**A table of crystals with the half-Heusler structure that contain antimony with their shear modulus, bulk modulus, transverse speed of sound and band gap**

The table below lists the shear modulus, bulk modulus, transverse speed of sound and band gap of 14 crystals with the half-Heusler structure that contain antimony, as calculated with PBEsol in GPAW 26.7.0. With PBEsol, calculated band gaps generally come out smaller than measured ones.

\begin{tabular}{lrrrr}
\hline
crystal & shear modulus (GPa) & bulk modulus (GPa) & transverse speed of sound (km/s) & band gap (eV) \\
\hline
MnIrSb & 45 & 160.8 & 2.00 & 0.0 \\
ScPtSb & 59 & 125.1 & 2.48 & 0.7 \\
NbFeSb & 89 & 184.0 & 3.17 & 0.5 \\
LuNiSb & 68 & 108.7 & 2.61 & 0.2 \\
ScNiSb & 74 & 116.0 & 3.29 & 0.3 \\
ScPdSb & 51 & 111.9 & 2.65 & 0.3 \\
LuPdSb & 50 & 104.8 & 2.23 & 0.2 \\
TaFeSb & 97 & 192.5 & 2.89 & 0.9 \\
MnNiSb & 56 & 130.2 & 2.66 & 0.0 \\
VFeSb & 67 & 178.7 & 2.87 & 0.3 \\
InNiSb & 38 & 97.5 & 2.13 & 0.0 \\
CaAuSb & 31 & 66.0 & 2.00 & 0.0 \\
LiZnSb & 29 & 47.5 & 2.38 & 0.8 \\
YNiSb & 63 & 102.1 & 2.94 & 0.3 \\
\hline
\end{tabular}

The shear modulus ranges from 29 GPa for LiZnSb to 97 GPa for TaFeSb. On the whole, crystals with a higher shear modulus also have a higher transverse speed of sound. One exception is MnIrSb. Its shear modulus of 45 GPa exceeds the 29 GPa of LiZnSb, while its transverse speed of sound, at 2.00 km/s, is lower than that of LiZnSb, at 2.38 km/s.